### The density of states near the Fermi level and mean nearest-neighbour distance of films with (111) faces that contain silver from calculation

Calculations with VASP at the PBE level supply the density of states near the Fermi level and mean nearest-neighbour distance of the 10 films with (111) faces that contain silver assembled in the table.

| crystal | crystal structure | film | DOS within 0.2 eV of the Fermi level (states/eV per atom) | mean nearest-neighbour distance (Å) |
|---|---|---|---|---|
| Co3Ag(111) | Cu3Au type | 6.4 Å | 0.945 | 2.469 |
| Ni3Ag2(111) | – | 10 Å, Ag at the surface | 1.196 | 2.478 |
| TaAg3(111) | Cu3Au type | 4.8 Å | 1.333 | 2.709 |
| Nb2Zn3Ag3(111) | – | 9 Å, Ag at the surface | 0.821 | 2.721 |
| Li3In2Ag3(111) | – | 10 Å, Li at the surface | 0.585 | 2.860 |
| Ag3Au(111) | – | 7 Å, Ag at the surface | 0.496 | 2.920 |
| Ag(111) | fcc | 16.8 Å | 0.287 | 2.920 |
| Mg2AgAu(111) | – | 7 Å, Mg at the surface | 0.399 | 2.921 |
| InAg3(111) | Cu3Au type | 9.8 Å | 0.419 | 2.967 |
| In2Cd3Ag3(111) | – | 10 Å, Cd at the surface | 0.266 | 2.986 |

In2Cd3Ag3(111) has the lowest density of states near the Fermi level in the table, 0.266 states/eV per atom, whereas that of TaAg3(111), 1.333 states/eV per atom, is the highest. Taken together, the entries show the density of states near the Fermi level falling as the mean nearest-neighbour distance grows in most cases, so that a larger mean nearest-neighbour distance mostly goes with a lower density of states near the Fermi level. A counterexample is provided by TaAg3(111), whose mean nearest-neighbour distance is larger than that of Co3Ag(111) (2.709 Å against 2.469 Å) while its density of states near the Fermi level is higher (1.333 states/eV per atom against 0.945 states/eV per atom). The 3 crystals that contain indium have a mean density of states near the Fermi level of 0.423 states/eV per atom, compared with 0.782 states/eV per atom for the remainder.